Degree of spin polarisation near the Fermi level, maximum atomic spin moment and density of states near the Fermi level across crystals of space group Fm-3m

Here are 8 crystals of space group Fm-3m. Their degree of spin polarisation near the Fermi level, maximum atomic spin moment and density of states near the Fermi level were calculated with PBE in SIESTA 5.4.2. Geometries come from an earlier relaxation with PBEsol. Mean atomic masses are from the formulas, not from the runs.

\begin{tabular}{lrrrr}
\hline
crystal & degree of spin polarisation (\%) & max. spin moment of an atom (μB) & DOS within 0.2 eV of the Fermi level (states/eV per atom) & mean atomic mass (u) \\
\hline
K2MnAuF6 & 100.0 & 3.7 & 0.145 & 44.41 \\
Sr2CrWO6 & 100.0 & 2.3 & 0.149 & 50.71 \\
K2MnCuF6 & 100.0 & 4.0 & 0.171 & 31.07 \\
K2MnAgF6 & 100.0 & 3.7 & 0.204 & 35.50 \\
Ba2SrIrO6 & 27.9 & 1.2 & 0.374 & 65.05 \\
BaSrCr2O6 & 99.0 & 1.8 & 0.686 & 42.49 \\
Rb2KVF6 & 100.0 & 1.8 & 0.755 & 37.50 \\
CaLaCo2O6 & 82.4 & 1.6 & 0.861 & 39.28 \\
\hline
\end{tabular}

- A larger maximum atomic spin moment usually goes with a higher degree of spin polarisation near the Fermi level.
- Averaged over the 3 crystals that contain manganese, the maximum atomic spin moment is 3.8 μB, against 1.7 μB for the rest.
- The largest maximum atomic spin moment belongs to K2MnCuF6 (4.0 μB) and the smallest to Ba2SrIrO6 (1.2 μB).